Listed here are 8 films with (100) faces and their density of states near the Fermi level and work function, each value calculated by SIESTA 5.4.2 with vdW-DF. Before these runs, each structure was relaxed with PBE.

\begin{tabular}{lrrrr}
\hline
crystal & crystal structure & film & DOS within 0.2 eV of the Fermi level (states/eV per atom) & work function (eV) \\
\hline
TaVP2(100) & Imm2 & 9.7 Å & 0.69 & 4.58 \\
TaW(100) & Cmmm & 6.5 Å & 1.58 & 3.45 \\
TaWN2(100) & Imm2 & 8.8 Å & 0.36 & 4.27 \\
Al5As2N3(100) & I-4m2 & 5.3 Å & 0.10 & 4.09 \\
VAl3(100) & I4/mmm & 5.7 Å & 0.70 & 4.16 \\
ZrHfSi2(100) & P2\_1/m & 5.3 Å & 0.62 & 3.59 \\
Al3Co5Cu5Sn2(100) & – & 7 Å, Sn at the surface & 0.87 & 4.18 \\
TiPdSi2(100) & Pmn2\_1 & 5.9 Å & 0.68 & 4.50 \\
\hline
\end{tabular}

No clear relation between density of states near the Fermi level and work function shows in this table.